Table of mean nearest-neighbour distance, bulk modulus, maximum zone-centre phonon frequency without LO shift and shear modulus for crystals of two elements

The table lists mean nearest-neighbour distance, bulk modulus, maximum zone-centre phonon frequency without LO shift and shear modulus for 11 crystals of two elements. All values are calculated with MACE-MPA-0 in MACE.

```
crystal             mean nearest-neighbour distance (Å)  bulk modulus (GPa)  max. phonon at Γ, no LO shift (cm⁻¹)  shear modulus (GPa)
AlN (zinc blende)                                 1.909                 206                                 616.6                  116
Ta2Mo3 (Fmmm)                                     2.725                 281                                 236.5                   93
TiAl3 (Cu3Au type)                                2.800                 115                                 326.8                   66
V7Ru (Im-3m)                                      2.598                 207                                 268.0                   65
YNi3 (Cu3Au type)                                 2.738                 129                                 224.1                   57
Sc2O3 (P-3m1)                                     2.116                 169                                 532.1                   43
Al2Pd (P-62m)                                     2.611                 123                                 358.7                   42
Al5Ni2 (R-3m)                                     2.514                  98                                 304.3                   37
In2Ni (I4/mcm)                                    2.736                  72                                 190.3                   35
Ge4Pb (I-4m2)                                     2.547                  49                                 241.0                   21
Ge3Pb (P-6m2)                                     2.540                  47                                 245.7                   17
```

Where bulk modulus is higher, shear modulus is mostly higher as well. Against the trend, Sc2O3 has a higher bulk modulus than TiAl3, 169 GPa against 115 GPa, while its shear modulus of 43 GPa is lower than the 66 GPa of TiAl3.

Bulk modulus hardly separates AlN and V7Ru (206 GPa, 207 GPa), but shear modulus does (116 GPa, 65 GPa). The highest bulk modulus belongs to Ta2Mo3 at 281 GPa, the lowest bulk modulus to Ge3Pb at 47 GPa.